Crystals of space group P4/nmm that contain antimony: formation energy, density of states near the Fermi level and lattice parameter a

The formation energy, density of states near the Fermi level and lattice parameter a in the following table were computed in the unnamed code with PBE, for 8 crystals of space group P4/nmm that contain antimony. I added the mean atomic mass for comparison. It comes from the formula, not from the calculations.

```
crystal   formation energy (eV/atom)  DOS within 0.2 eV of the Fermi level (states/eV per atom)  mean atomic mass (u)  a (Å)
Cu2Sb                           0.02                                                      0.317                 82.95  4.032
MgScBiSb                       -0.40                                                      0.591                100.00  4.422
YMgBiSb                        -0.57                                                      0.544                110.99  4.479
LaAgBiSb                       -0.69                                                      0.279                144.38  4.530
CeMgBiSb                       -0.59                                                      1.910                123.79  4.537
LaMgBiSb                       -0.71                                                      0.521                123.49  4.567
LaPdBiSb                       -0.84                                                      0.639                144.02  4.624
LaZnSbS                        -1.07                                                      0.127                 89.53  4.645
```

The lattice parameter a ranges from 4.032 Å for Cu2Sb to 4.645 Å for LaZnSbS. Looking down the columns, the crystals with the higher formation energy usually have the smaller lattice parameter a. This does not hold for CeMgBiSb and LaAgBiSb. Although CeMgBiSb has a higher formation energy, -0.59 eV/atom against -0.69 eV/atom, its lattice parameter a of 4.537 Å is larger than the 4.530 Å of LaAgBiSb.